# Computed density and volume per atom of selected crystals of two elements

The density and volume per atom of 11 crystals of two elements were calculated with PBE, using VASP, and are collected in the table. The mean atomic mass requires no calculation, since it is fixed by the chemical formula.

| crystal | structure | density (g/cm³) | mean atomic mass (u) | volume per atom (Å³) |
|---|---|---|---|---|
| Be2Si | Immm | 2.076 | 15.37 | 12.30 |
| SiC | P4_3 | 2.802 | 20.05 | 11.88 |
| Mg2As | P4_2/nmc | 2.938 | 41.18 | 23.27 |
| Si5C3 | P3m1 | 3.015 | 22.06 | 12.15 |
| Si2N | P2 | 3.090 | 23.39 | 12.57 |
| Ti4H | P4mm | 3.283 | 38.50 | 19.47 |
| ZrF | P4/nmm | 5.908 | 55.11 | 15.49 |
| Cd4Te | F-43m | 6.255 | 115.45 | 30.65 |
| Pr2B | P4/nmm | 6.655 | 97.54 | 24.34 |
| LaH | CsCl type | 6.703 | 69.96 | 17.33 |
| Gd3Ru | Im-3m | 8.666 | 143.20 | 27.44 |

The data show a tendency for the mean atomic mass to be higher in crystals whose volume per atom is larger. Mg2As and LaH depart from this tendency. Mg2As has the larger volume per atom (23.27 Å³ against 17.33 Å³), yet its mean atomic mass (41.18 u) is lower than that of LaH (69.96 u).